### Mean nearest-neighbour distance and density: results for crystals that contain antimony

Here are the calculated mean nearest-neighbour distance and density of 10 crystals that contain antimony. Method: WC, run in GPAW 26.7.0. Unlike the other columns, the mean atomic mass follows directly from the formula.

```
crystal,mean atomic mass (u),mean nearest-neighbour distance (Å),density (g/cm³)
Al4SbP3 (Amm2),40.33,2.407,2.983
Ga4SbP3 (Amm2),61.70,2.407,4.563
GaAlSb2 (R3m),85.06,2.652,4.901
GaAlSb2 (P-4m2),85.06,2.653,4.902
Ga3Sb2P (Imm2),80.61,2.469,5.226
Ga4SbAs3 (P-43m),78.18,2.499,5.324
GaIn3SbAs3 (Pm),95.09,2.584,5.597
GaInSb2 (R3m),107.02,2.690,5.660
LiCdSb (P6_3mc),80.37,2.880,5.686
K2Hg2BiSb (P-6m2),135.02,3.134,6.361
```

The density is highest for K2Hg2BiSb, with 6.361 g/cm³, and lowest for Al4SbP3, with 2.983 g/cm³. The density and the mean nearest-neighbour distance mostly go together: a higher density usually means a larger mean nearest-neighbour distance.

Ga3Sb2P is an exception. Its density is higher than that of GaAlSb2 (R3m) (5.226 g/cm³ against 4.901 g/cm³), but its mean nearest-neighbour distance is smaller (2.469 Å against 2.652 Å). A further case is Ga4SbAs3 against GaAlSb2 (P-4m2). With 5.324 g/cm³, Ga4SbAs3's density is higher than the 4.902 g/cm³ of GaAlSb2 (P-4m2). Even so, Ga4SbAs3's mean nearest-neighbour distance of 2.499 Å is smaller than the 2.653 Å of GaAlSb2 (P-4m2). Of the crystals, 3 contain phosphorus. Their mean density is 4.257 g/cm³, against 5.490 g/cm³ for the others.